Crystals of space group Amm2: calculated net spin moment per atom and density

The net spin moment per atom and density of 11 crystals of space group Amm2 were calculated with PBEsol in VASP, and the results are collected in the following table.

| crystal | net moment per atom (μB) | density (g/cm³) |
|---|---|---|
| Mn2Fe2Ni3Pt | 1.74 | 10.4 |
| Mn2Fe5Ni | 1.65 | 8.6 |
| Al2Co3Cu3 | 0.28 | 7.7 |
| MnFeCoNi9 | 1.13 | 9.1 |
| TaMnFe | 0.02 | 12.9 |
| Al3CoNi4Si2 | 0.03 | 6.4 |
| Co2Ni2Pd3Pt | 0.82 | 12.3 |
| Co2PdPt3Si3 | 0.22 | 12.3 |
| Co5PtSi3 | 0.43 | 9.1 |
| Sr2Fe4P3Br3 | 0.82 | 4.8 |
| Cr2TeSe | 0.00 | 6.7 |

If we compare the density with the net spin moment per atom, no clear pattern emerges from these crystals. Of all the crystals in the table, TaMnFe has the highest density, 12.9 g/cm³, and Sr2Fe4P3Br3 the lowest, 4.8 g/cm³. Taking the 4 crystals that contain platinum as one group, we find a mean density of 11.0 g/cm³, and for all other crystals 8.0 g/cm³.